Density of states near the Fermi level and mean nearest-neighbour distance computed for crystals that contain molybdenum

For 11 crystals that contain molybdenum, the density of states near the Fermi level and mean nearest-neighbour distance given below were obtained from r2SCAN calculations performed with GPAW 26.7.0.

```
crystal            DOS within 0.2 eV of the Fermi level (states/eV per atom)  mean nearest-neighbour distance (Å)
VMo2Si5Ge (Cm)                                                          0.33                               2.5700
Al2WMo (C2/m)                                                           0.48                               2.6923
HfMoN (I-4m2)                                                           0.47                               2.1679
TaMo7 (C2/m)                                                            0.51                               2.7317
PtWMo2 (Amm2)                                                           0.77                               2.7860
TaW2Mo (Pmmm)                                                           0.38                               2.7600
Al2NiMo (Heusler)                                                       0.77                               2.5962
Al5AgWMo (P4/mmm)                                                       0.13                               2.7248
W4MoAs4C (P3m1)                                                         0.39                               2.4610
ZrTi2MoSi4 (C2/m)                                                       0.50                               2.5191
Cu5Mo (Cm)                                                              0.56                               2.5180
```

No clear relation between the density of states near the Fermi level and the mean nearest-neighbour distance is apparent in these data.